### Calculated shear modulus, band gap and heat capacity at 300 K of crystals of three elements

Using VASP 6.6.1 at the PBEsol level, the shear modulus, band gap and heat capacity at 300 K were computed for 14 crystals of three elements, and the table below reports them. Unlike the other columns, the mean atomic mass comes from the formula of each crystal rather than from the calculations.

\begin{tabular}{lrrrrr}
\hline
crystal & structure & shear modulus (GPa) & mean atomic mass (u) & band gap (eV) & isobaric heat capacity at 300 K (J/(K·mol of atoms)) \\
\hline
Sr2TeSe & P4/mmm & 24.8 & 95.5 & 1.7 & 24.9 \\
Y3PbS4 & Pm-3m & 43.0 & 75.3 & 0.0 & 24.3 \\
NaBiSe2 & R-3m & 22.2 & 97.5 & 1.0 & 25.0 \\
Ga3AlAs4 & P-43m & 42.0 & 67.0 & 0.7 & 23.0 \\
Hg4TeS3 & P-43m & 13.8 & 128.3 & 0.0 & 23.8 \\
Be3HgTe4 & P-43m & 28.3 & 92.3 & 1.0 & 22.1 \\
Ti2NbB6 & R-3m & 254.0 & 28.2 & 0.0 & 15.2 \\
NiIr3Si8 & Pm-3m & 47.4 & 71.7 & 0.0 & 22.2 \\
CuPN2 & I-42d & 104.4 & 30.6 & 1.8 & 16.3 \\
TiGaN2 & P4/mmm & 139.4 & 36.4 & 0.0 & 20.2 \\
Ga4As3P & P-43m & 45.5 & 66.8 & 0.7 & 23.0 \\
TaSiAs & P4/nmm & 110.7 & 94.7 & 0.0 & 22.6 \\
Sc3Au2Pt & P-3m1 & 41.7 & 120.6 & 0.0 & 25.3 \\
Li2PtSb & F-43m & 33.1 & 82.7 & 0.0 & 23.2 \\
\hline
\end{tabular}

The highest shear modulus in this set belongs to Ti2NbB6 (254.0 GPa), and the lowest shear modulus belongs to Hg4TeS3 (13.8 GPa). The two properties tend to move in opposite directions: where the mean atomic mass is higher, the shear modulus is usually lower. A counterexample appears with TaSiAs and Ga3AlAs4: with 94.7 u against 67.0 u, TaSiAs has the higher mean atomic mass, and still its shear modulus is higher, at 110.7 GPa compared with 42.0 GPa. If the crystals that contain tellurium are taken separately, their 3 values of shear modulus average 22.3 GPa, whereas the others average 80.3 GPa.